**Crystals that contain bismuth: elastic constant C13, elastic constant C12 and elastic constant C33**

The table lists elastic constant C13, elastic constant C12 and elastic constant C33 for 14 crystals that contain bismuth, calculated with PET-OMat-S in UPET.

```
crystal,C13 (GPa),C12 (GPa),C33 (GPa)
ZrCdBi2 (R-3m),9.5,39.58,30
NaLaBiI (P4/mmm),10.7,31.47,60
Li2BiSbS6 (R-3),13.2,19.19,32
AlBiAsP (P3m1),14.8,30.98,43
CaLiBi (P4/nmm),19.8,10.99,43
Bi2SeO2 (I4/mmm),22.4,81.37,126
AlGaBi2 (I-42d),25.9,25.84,54
CuBiTe2 (R3m),29.1,29.77,61
ThBi2 (P4/nmm),39.5,66.80,84
SrHfBiSb5 (P4/mmm),44.2,53.99,73
Cu2AuBi3 (P-3m1),48.7,63.76,111
LuFeBi2O6 (R3),48.9,102.68,129
NbSiBi (P4/nmm),69.9,92.74,161
YCr2BiO6 (R3),108.6,126.04,179
```

Crystals with a higher elastic constant C12 mostly have a higher elastic constant C33 as well. Against this tendency, the elastic constant C12 of ZrCdBi2 exceeds that of AlGaBi2 (39.58 GPa against 25.84 GPa), while its elastic constant C33 is lower: 30 GPa against 54 GPa. Of all entries, YCr2BiO6 has the highest elastic constant C12 (126.04 GPa) and CaLiBi the lowest (10.99 GPa).